## Calculated maximum atomic spin moment, formation energy and mean nearest-neighbour distance for crystals of space group Pm

For 6 crystals of space group Pm, I give the maximum atomic spin moment, formation energy and mean nearest-neighbour distance below. These are calculated values, obtained with PBEsol as implemented in VASP. The column for mean atomic mass is derived from each formula, not computed.

| crystal | max. spin moment of an atom (μB) | formation energy (eV/atom) | mean nearest-neighbour distance (Å) | mean atomic mass (u) |
|---|---|---|---|---|
| Fe9CoPdPt | 2.74 | 0.024 | 2.4560 | 71.92 |
| TiAl3N4 | 0.69 | −1.375 | 1.9017 | 23.11 |
| TiNbV2O8 | 1.27 | −2.627 | 1.8444 | 30.89 |
| Co3NiGe2 | 0.66 | −0.251 | 2.3510 | 63.46 |
| MgCo3O4 | 2.53 | −1.136 | 1.9100 | 33.14 |
| ZnCd2CuGe2O8 | 0.56 | −1.325 | 1.9795 | 44.79 |

The mean nearest-neighbour distance is largest for Fe9CoPdPt and smallest for TiNbV2O8, at 2.4560 Å and 1.8444 Å respectively. The mean nearest-neighbour distance and the mean atomic mass tend to rise together in this table. Compare TiAl3N4 with TiNbV2O8: TiAl3N4 has the larger mean nearest-neighbour distance (1.9017 Å versus 1.8444 Å), but a mean atomic mass (23.11 u) that is lower than that of TiNbV2O8 (30.89 u).